### Density and mean nearest-neighbour distance in a set of crystals that contain titanium

I calculated the density and mean nearest-neighbour distance of 13 crystals that contain titanium with LAK in VASP and list the results in the table below. The mean atomic mass is taken from the formula of each crystal and does not come from the computations. These calculations do not show whether all of these crystals can be made, and some of them exist only on paper.

| crystal | structure | mean atomic mass (u) | density (g/cm³) | mean nearest-neighbour distance (Å) |
|---|---|---|---|---|
| Ti3Au | Pm-3n | 85.1 | 8.3 | 2.648 |
| TiMo2 | cubic Laves | 79.9 | 7.6 | 2.800 |
| Ti4TaSiGe6 | P2 | 69.7 | 7.1 | 2.662 |
| TiFe2Sn | Heusler | 69.6 | 8.3 | 2.628 |
| TiZn3 | Cu3Au type | 61.0 | 6.7 | 2.782 |
| Hf3TiO8 | I-42m | 59.3 | 8.9 | 1.979 |
| LaTiNO2 | Pmma | 46.6 | 6.1 | 2.104 |
| HfTi6C7 | R-3m | 39.3 | 6.1 | 2.199 |
| TiSi | Cmmm | 38.0 | 4.3 | 2.642 |
| SrTiO3 | P4mm | 36.7 | 5.0 | 2.111 |
| TiVCN | P4/mmm | 31.2 | 5.4 | 2.107 |
| TiO2 | I4_1/amd | 26.6 | 3.8 | 1.950 |
| TiH2 | I4/mmm | 16.6 | 3.8 | 1.925 |

Crystals with a higher mean atomic mass tend to have a larger mean nearest-neighbour distance as well. An exception is found for Hf3TiO8 and TiSi: the mean atomic mass of Hf3TiO8 is higher (59.3 u against 38.0 u), yet its mean nearest-neighbour distance is smaller (1.979 Å against 2.642 Å). The tendency fails as well for Ti3Au against TiZn3: the mean atomic mass is higher for Ti3Au (85.1 u vs. 61.0 u), but the mean nearest-neighbour distance of Ti3Au is smaller (2.648 Å vs. 2.782 Å). Of all entries, TiMo2 has the largest mean nearest-neighbour distance (2.800 Å) and TiH2 the smallest (1.925 Å).